Crystals that contain tin, density and mean nearest-neighbour distance

I calculated the density and mean nearest-neighbour distance of 14 crystals that contain tin with PBEsol, using SIESTA, and collected the results in the table below. The column with the mean atomic mass comes from the formulas, not from the calculations.

| crystal | mean atomic mass (u) | density (g/cm³) | mean nearest-neighbour distance (Å) |
|---|---|---|---|
| ZnPt6Sn (P4/mmm) | 169.32 | 18.308 | 2.75 |
| InCu4Sn (F-43m) | 81.29 | 9.069 | 2.65 |
| In2CuSn2 (C2/c) | 106.12 | 7.586 | 2.73 |
| SnPbSeS (P2/m) | 109.24 | 6.836 | 2.97 |
| Sn4As3 (R-3m) | 99.94 | 6.606 | 2.82 |
| SrSn2As2 (R-3m) | 94.98 | 5.721 | 2.87 |
| RbSn2AsBr2 (P-6m2) | 92.94 | 4.886 | 3.13 |
| GeSn3Se3S5 (P1) | 68.83 | 4.798 | 2.55 |
| SiGe2Sn (Cm) | 73.01 | 4.796 | 2.48 |
| SiSn (Imm2) | 73.40 | 4.479 | 2.57 |
| SnS2 (Fd-3m) | 60.94 | 4.301 | 2.59 |
| Sr2SnS4 (Ama2) | 60.31 | 3.791 | 2.56 |
| K2SnCl6 (Fm-3m) | 45.51 | 2.865 | 2.69 |
| TiSnO4 (F-43m) | 38.43 | 2.365 | 1.82 |

I find the highest density for ZnPt6Sn (18.308 g/cm³) and the lowest density for TiSnO4 (2.365 g/cm³). Most crystals with a higher mean atomic mass also come out with a higher density. Compare Sn4As3 with InCu4Sn. With 99.94 u against 81.29 u, Sn4As3 has a higher mean atomic mass, yet its density of 6.606 g/cm³ is lower than the 9.069 g/cm³ of InCu4Sn. Its atoms taking up more room (25.12 Å³ per atom against 14.88 Å³ for InCu4Sn) is what makes Sn4As3 the less dense crystal, even with its heavier atoms. Density is simply the mean atomic mass divided by the volume per atom.